Computed minimum direct gap and electron affinity for films that contain selenium

Listed are 14 films that contain selenium with their minimum direct gap and electron affinity, each calculated with HSE06@PBE in GPAW. The crystal structures had been relaxed beforehand with PBEsol.

| crystal | crystal structure | film | minimum direct gap (eV) | electron affinity (eV) |
|---|---|---|---|---|
| Sn2PbSe3(001) | – | 9 Å, Sn at the surface | 0.6 | 3.805 |
| Ge4Te2SeS(010) | Cm | 10.0 Å | 1.1 | 3.917 |
| RuSe2(001) | Pa-3 | 5.9 Å | 1.2 | 4.194 |
| Te8Se(100) | C2 | 7.4 Å | 1.3 | 3.857 |
| SnPbSe2(110) | – | 9 Å, Sn at the surface | 1.4 | 3.841 |
| Cd3Te2Se(10-10) | – | 12 Å, Se at the surface | 1.9 | 4.061 |
| CdSe(10-10) | wurtzite | 7.4 Å | 2.1 | 4.087 |
| MgPbSe2(110) | – | 9 Å, Mg at the surface | 2.3 | 3.424 |
| Cd3Se2S(010) | Imm2 | 6.4 Å | 2.4 | 3.878 |
| MgPbSeS(11-20) | R3m | 8.0 Å | 2.5 | 3.058 |
| Zn4TeSe2S(11-20) | P3m1 | 8.0 Å | 2.9 | 3.223 |
| Zn2CdSe3(10-10) | P6_3mc | 3.5 Å | 2.9 | 3.304 |
| MgCdSe2(11-20) | P3m1 | 4.3 Å | 3.4 | 3.322 |
| K4SeC4S3N4(010) | – | 13 Å, Se at the surface | 5.1 | 1.403 |

A larger electron affinity mostly goes with a smaller minimum direct gap. The tendency does not hold for CdSe(10-10) and Sn2PbSe3(001): the electron affinity of CdSe(10-10) is larger (4.087 eV against 3.805 eV), but its minimum direct gap, 2.1 eV, is larger than that of Sn2PbSe3(001), 0.6 eV. Also contrary to the tendency, MgCdSe2(11-20) has a larger electron affinity than MgPbSeS(11-20), 3.322 eV compared with 3.058 eV, while its minimum direct gap, at 3.4 eV, is larger than the 2.5 eV found for MgPbSeS(11-20).